# Reflectance at 589 nm and mean nearest-neighbour distance of crystals that contain tungsten

The following table gives reflectance at 589 nm and mean nearest-neighbour distance for 9 crystals that contain tungsten, as calculated by VASP at the r2SCAN level.

```
crystal	structure	reflectance at 589 nm (%)	mean nearest-neighbour distance (Å)
WSi2	P6_222	55.0	2.56
ZnWSe4	Pnc2	52.8	2.49
W2Mo4Si3	C2	52.8	2.42
CaWS4	I4_1/a	33.4	2.33
SrW2O6	P-31m	5.9	2.04
WO2	Pbca	28.8	2.00
MgW2O6	P-31m	8.9	1.99
CaWO4	I4_1/a	12.9	1.91
CrW3O12	I4mm	25.1	1.78
```

The highest reflectance at 589 nm in the table is that of WSi2 (55.0 %), the lowest that of SrW2O6 (5.9 %). A larger mean nearest-neighbour distance mostly goes with a higher reflectance at 589 nm. SrW2O6 departs from the tendency relative to CrW3O12: mean nearest-neighbour distance 2.04 Å against 1.78 Å, reflectance at 589 nm 5.9 % against 25.1 %. Its reflectance at 589 nm is thus lower although its mean nearest-neighbour distance is larger. Similar mean nearest-neighbour distance does not imply similar reflectance at 589 nm: WO2 has 2.00 Å and 28.8 %, MgW2O6 has 1.99 Å and 8.9 %. For the 5 entries that contain oxygen, the mean reflectance at 589 nm is 16.3 %. It is 48.5 % for all other entries.